Each row is one of 7 point defects in crystals that contain selenium, and the columns give the maximum shift of a host atom and outward shift of the neighbours. The numbers are calculated, using PBEsol as implemented in the unnamed code.

| crystal | crystal structure | defect | max. shift of a host atom (Å) | mean outward shift of neighbours (Å) |
|---|---|---|---|---|
| SnPb4TeSe4 | Cm | Pb-on-Se antisite (site 2 of 4), cell of 30 atoms | 0.077 | 0.060 |
| Cr3Se4 | P-1 | Se vacancy (4-fold site), cell of 27 atoms | 0.118 | 0.020 |
| CdSn3Se4 | R-3m | Sn-on-Se antisite (next to 6 Sn), cell of 32 atoms | 0.111 | -0.013 |
| Pb2TeSe | C2/m | Se-on-Pb antisite (site 1 of 2), cell of 36 atoms | 0.425 | -0.060 |
| MgZnSe2 | Cm | Mg vacancy (site 2 of 2), +0.8% biaxial strain in the (10-10) plane, cell of 31 atoms | 0.169 | -0.126 |
| Lu4Se3S | Pm-3m | S-on-Se antisite, cell of 32 atoms | 0.145 | -0.132 |
| ZnBeTeSe | Pmm2 | Be-on-Te antisite, cell of 32 atoms | 0.667 | -0.249 |

The maximum shift of a host atom spans from 0.077 Å for the Pb-on-Se antisite in SnPb4TeSe4 up to 0.667 Å for the Be-on-Te antisite in ZnBeTeSe. If you sort by outward shift of the neighbours, the maximum shift of a host atom tends to drop as you go along. It is a tendency, not a strict rule. One pair that breaks the pattern is the Se-on-Pb antisite in Pb2TeSe and the S-on-Se antisite in Lu4Se3S. The outward shift of the neighbours of the Se-on-Pb antisite in Pb2TeSe is -0.060 Å and that of the S-on-Se antisite in Lu4Se3S is -0.132 Å, yet the maximum shift of a host atom of the Se-on-Pb antisite in Pb2TeSe, 0.425 Å, is larger than the 0.145 Å of the S-on-Se antisite in Lu4Se3S. The 3 crystals that contain tellurium have a mean maximum shift of a host atom of 0.390 Å. For the rest, the mean is 0.136 Å.